### Computed elastic constant C44 and maximum zone-centre phonon frequency without LO shift of crystals of space group P-6m2

The table lists 8 crystals of space group P-6m2 with their elastic constant C44 and maximum zone-centre phonon frequency without LO shift. All values were calculated with SevenNet-0 in SevenNet 0.13.0.

| crystal | C44 (GPa) | max. phonon at Γ, no LO shift (cm⁻¹) |
|---|---|---|
| TiTaCu2 | 40.32 | 216 |
| Ru8SiGe3 | 20.49 | 307 |
| Zr3Hf | 13.16 | 101 |
| Zr4AlGaC2 | 46.53 | 499 |
| W3Mo2C5 | 142.63 | 750 |
| YCo4Ni | 55.25 | 277 |
| Gd2GaAu2Sb | 18.43 | 179 |
| Ta3V2N5 | 24.46 | 567 |

A higher maximum zone-centre phonon frequency without LO shift tends to go with a higher elastic constant C44. The rule does not hold for every pair. Ta3V2N5 and YCo4Ni form an exception. The maximum zone-centre phonon frequency without LO shift of Ta3V2N5 is 567 cm⁻¹, against 277 cm⁻¹ for YCo4Ni. The elastic constant C44 of Ta3V2N5 is 24.46 GPa, which is lower than the 55.25 GPa of YCo4Ni. Likewise, Ru8SiGe3 runs against the tendency when compared with TiTaCu2. Its maximum zone-centre phonon frequency without LO shift of 307 cm⁻¹ is higher than the 216 cm⁻¹ of TiTaCu2. Its elastic constant C44 of 20.49 GPa is lower than the 40.32 GPa of TiTaCu2. The largest value of the maximum zone-centre phonon frequency without LO shift is 750 cm⁻¹, for W3Mo2C5. The smallest is 101 cm⁻¹, for Zr3Hf.